### Crystals of four elements and their density and volume per atom

For this table we took 9 crystals of four elements and ran MACE-MPA-0 calculations in MACE 0.3.16 to get their density and volume per atom. The mean atomic mass in the table was not a calculated result. It followed directly from the formula.

| crystal | structure | mean atomic mass (u) | density (g/cm³) | volume per atom (Å³) |
|---|---|---|---|---|
| Al2Mo2CN3 | P3m1 | 37 | 6.4 | 9.8 |
| FeCo2NiPd4 | Pm | 82 | 10.1 | 13.6 |
| CoCu2Ag2Rh3 | P1 | 89 | 10.3 | 14.3 |
| Ag5SnPbO6 | P312 | 74 | 8.1 | 15.2 |
| CrAgWS4 | P2/m | 67 | 5.2 | 21.5 |
| CoCu2SnSe4 | Fmm2 | 78 | 5.6 | 23.0 |
| Y2AsPO8 | I-42d | 34 | 2.1 | 26.6 |
| BaCu2SnSe4 | Ama2 | 87 | 5.3 | 27.3 |
| Zn3CdTe2Se2 | P-4m2 | 90 | 5.3 | 28.3 |

As a tendency rather than a strict rule, the crystals with the larger volumes per atom had the lower densities. Take CoCu2Ag2Rh3 and Al2Mo2CN3. CoCu2Ag2Rh3 had a larger volume per atom (14.3 Å³ vs. 9.8 Å³) but a higher density (10.3 g/cm³ vs. 6.4 g/cm³), which went against the trend. The higher density of CoCu2Ag2Rh3 over Al2Mo2CN3 came entirely from mass. Its atoms averaged 89 u, against 37 u for Al2Mo2CN3, which more than made up for the larger volume per atom. When we split the table, the 3 crystals that contain selenium averaged a volume per atom of 26.2 Å³ and the rest one of 16.8 Å³.